Computed formation energy and net spin moment per atom of crystals that contain chromium

The table lists the formation energy and net spin moment per atom of 11 crystals that contain chromium, calculated at the PBEsol level with SIESTA.

```
crystal	formation energy (eV/atom)	net moment per atom (μB)
CrFeTe2 (Pmma)	0.176	1.4
CrP (rock salt)	-0.187	1.3
Cr2CuS4 (spinel)	-0.794	0.7
Cr4C3N (Pm-3m)	-0.155	0.7
CrO2 (P4_2/mnm)	-2.088	0.7
NbCrN2 (Fd-3m)	-1.099	0.5
CrCoPt2O4 (C2/m)	-1.198	0.4
Zr4CrN5 (Immm)	-1.854	0.3
CrFe2 (Fmmm)	0.037	0.0
NbCrCN (P4/mmm)	-0.684	0.0
CrFeAuPt (Pmm2)	-0.041	0.0
```

The formation energy ranges from -2.088 eV/atom for CrO2 to 0.176 eV/atom for CrFeTe2. Within this table, no clear relation between the formation energy and the net spin moment per atom is apparent. Averaged over the 3 crystals that contain iron, the formation energy is 0.057 eV/atom. The other crystals average -1.007 eV/atom.

The present calculations do not address whether each of these crystals can be prepared, and certain of them are purely hypothetical.